Volume per atom and formation energy of crystals of space group P6_3/mmc that contain phosphorus

Using PET-OMAD-S in UPET, we calculated the volume per atom and formation energy of 7 crystals of space group P6_3/mmc that contain phosphorus, and the results are listed below.

```
crystal	volume per atom (Å³)	formation energy (eV/atom)
Li2AgP	15.05	-0.51
CaCuP	17.82	-0.90
NbP	18.87	-0.60
SrCuP	20.07	-0.85
CaGa2P2	20.54	-0.69
KCuP	22.04	-0.23
BaCuP	22.54	-0.76
```

For volume per atom, the extremes are BaCuP (22.54 Å³), with the largest value, and Li2AgP (15.05 Å³), with the smallest value. No clear pattern connects volume per atom with formation energy across the table. On average, the volume per atom is 20.62 Å³ for the 4 crystals that contain copper, and 18.15 Å³ for the others.